The table lists 15 films that contain germanium. For each, it gives the mean nearest-neighbour distance, density of states near the Fermi level and work function. The values were calculated with r2SCAN in GPAW 26.7.0.

| crystal | crystal structure | film | mean nearest-neighbour distance (Å) | DOS within 0.2 eV of the Fermi level (states/eV per atom) | work function (eV) |
|---|---|---|---|---|---|
| GeC(001) | rock salt | 10.8 Å | 2.1402 | 0.303 | 4.59 |
| Ge5C(11-20) | P3m1 | 5.7 Å | 2.2014 | 0.321 | 4.77 |
| LaRhGe3(100) | I4mm | 6.6 Å | 2.5829 | 0.334 | 3.97 |
| Pt2SiGe(100) | Pmn2_1 | 7.3 Å | 2.4046 | 0.405 | 4.85 |
| HfTa2Ge6(001) | C222 | 20.5 Å | 2.6696 | 0.434 | 4.26 |
| TiNiSiGe(100) | Pmn2_1 | 7.7 Å | 2.4066 | 0.473 | 4.34 |
| MoSiGe(010) | Fdd2 | 8.8 Å | 2.4918 | 0.500 | 4.33 |
| CaPd2Ge2(100) | I4/mmm | 6.4 Å | 2.5819 | 0.523 | 3.94 |
| SiGe2C(11-20) | P3m1 | 5.3 Å | 2.0567 | 0.568 | 5.20 |
| CoNiSiGe(110) | Pmm2 | 8.9 Å | 2.3202 | 0.583 | 4.85 |
| TiGe2(010) | Fddd | 4.3 Å | 2.6127 | 0.607 | 4.71 |
| Hf2Ge(101) | I4/mcm | 8.2 Å | 2.7554 | 0.624 | 3.56 |
| Mo2Si3Ge(010) | Amm2 | 6.8 Å | 2.5560 | 0.626 | 4.22 |
| TiCoSiGe(100) | Pmn2_1 | 5.7 Å | 2.3805 | 0.691 | 4.50 |
| ZnRu2Ge(110) | P4/mmm | 6.3 Å | 2.5418 | 1.141 | 4.70 |

The largest mean nearest-neighbour distance belonged to Hf2Ge(101). It came to 2.7554 Å. The smallest belonged to SiGe2C(11-20), at 2.0567 Å. We saw a tendency in the table. Where the mean nearest-neighbour distance was larger, the work function was mostly smaller. An exception appeared with TiGe2(010). Its mean nearest-neighbour distance of 2.6127 Å exceeded the 2.4918 Å of MoSiGe(010). Its work function of 4.71 eV was nonetheless larger than that of MoSiGe(010), which was 4.33 eV. Pt2SiGe(100) was another exception. Its mean nearest-neighbour distance was larger than that of GeC(001) (2.4046 Å against 2.1402 Å). Yet its work function was larger than that of GeC(001) (4.85 eV against 4.59 eV).